## Calculated band gap and effective electron mass of crystals that contain magnesium

Using SIESTA at the PBEsol+D3 level, we obtain the band gap and effective electron mass for 8 crystals that contain magnesium. The table below summarizes them. We take the crystal structures from relaxations carried out beforehand with r2SCAN. We derive the mean atomic mass from the formula alone, not from the calculations.

| crystal | mean atomic mass (u) | band gap (eV) | electron mass (mₑ) |
|---|---|---|---|
| MgZnO2 (Cm) | 30 | 1.9 | 0.26 |
| MgSnO2 (Pmmn) | 44 | 1.7 | 0.50 |
| Mg2Ge2N3Cl3 (R3) | 34 | 1.7 | 0.37 |
| MgZn3O4 (Amm2) | 36 | 1.4 | 0.22 |
| MgZn3O4 (Pm) | 36 | 1.3 | 0.20 |
| MgZn2CdO4 (Pm) | 41 | 0.9 | 0.19 |
| MgZnCd2O4 (Amm2) | 47 | 0.6 | 0.15 |
| MgCd3O4 (Amm2) | 53 | 0.3 | 0.11 |

Among these crystals, MgSnO2 has the largest effective electron mass, 0.50 mₑ, and MgCd3O4 the smallest, 0.11 mₑ. A larger effective electron mass tends to go with a larger band gap in this table. MgSnO2 and MgZnO2 depart from the trend. With an effective electron mass of 0.50 mₑ, MgSnO2 exceeds MgZnO2 (0.26 mₑ), yet the band gap of MgSnO2, 1.7 eV, is smaller than that of MgZnO2, 1.9 eV. A mean effective electron mass of 0.15 mₑ characterizes the 3 crystals that contain cadmium, compared with 0.31 mₑ for the others.